### Crystals of space group R-3m: bulk modulus and elastic constant C11

Here are 12 crystals of space group R-3m. The bulk modulus and elastic constant C11 in each row come from PET-OMAD-S calculations run in UPET.

```
crystal     bulk modulus (GPa)  C11 (GPa)
Nb3Ru2N5                278.03     502.61
Nb4VC5                  274.48     464.06
Hf4TaC5                 244.91     462.29
ZnGeN2                  212.39     454.99
LaOF                    110.73     274.30
AuPd4                   184.50     249.38
ScAuO2                  148.50     205.09
Lu4Ag2AuPt               96.86     145.99
AgSbTe2                  53.71      84.67
MgPb3S4                  58.15      84.47
PtSn3S8                  40.63      71.64
KLaTe2                   25.11      40.44
```

Crystals with a higher elastic constant C11 mostly have a higher bulk modulus too. LaOF and AuPd4 go against this. LaOF has the higher elastic constant C11, 274.30 GPa to 249.38 GPa, while its bulk modulus of 110.73 GPa is lower than the 184.50 GPa of AuPd4. The bulk modulus ranges from 25.11 GPa for KLaTe2 up to 278.03 GPa for Nb3Ru2N5.